For 8 point defects in crystals that contain silicon, maximum shift of a host atom and maximum gap near the Fermi level were calculated with PBE, using GPAW 26.7.0.

```
crystal     crystal structure                                                                defect  max. shift of a host atom (Å)  max. gap near the Fermi level (eV)
SiPbC2                  P-4m2                                     Pb interstitial, cell of 33 atoms                           2.37                                0.38
SiGe                     R-3m                                      H interstitial, cell of 53 atoms                           0.45                                0.31
Be2SiGeAs4                I-4                                          As vacancy, cell of 31 atoms                           0.43                                0.27
SiC                     I-4m2  C vacancy, −1.2% biaxial strain in the (001) plane, cell of 31 atoms                           0.24                                0.51
Si4Ge5Sn                   Cm                     Sn-on-Si antisite (site 4 of 4), cell of 30 atoms                           0.19                                0.34
Si3N4                   I-43d                                          Si vacancy, cell of 27 atoms                           0.16                                3.30
Ge2SiN4                   R3m                            Si vacancy (6-fold site), cell of 27 atoms                           0.15                                0.99
Si4Ge3                     Cm                     Si-on-Ge antisite (site 1 of 6), cell of 28 atoms                           0.05                                0.57
```

Of all crystals here, the Pb interstitial in SiPbC2 has the largest maximum shift of a host atom and the Si-on-Ge antisite in Si4Ge3 the smallest. Crystals with a larger maximum gap near the Fermi level mostly have a smaller maximum shift of a host atom. The Pb interstitial in SiPbC2 does not fit this trend. Its maximum gap near the Fermi level is larger than that of the As vacancy in Be2SiGeAs4 (0.38 eV against 0.27 eV), yet its maximum shift of a host atom is larger (2.37 Å against 0.43 Å). Averaged over the 5 crystals that contain germanium, the maximum shift of a host atom is 0.25 Å. The remaining crystals average 0.92 Å.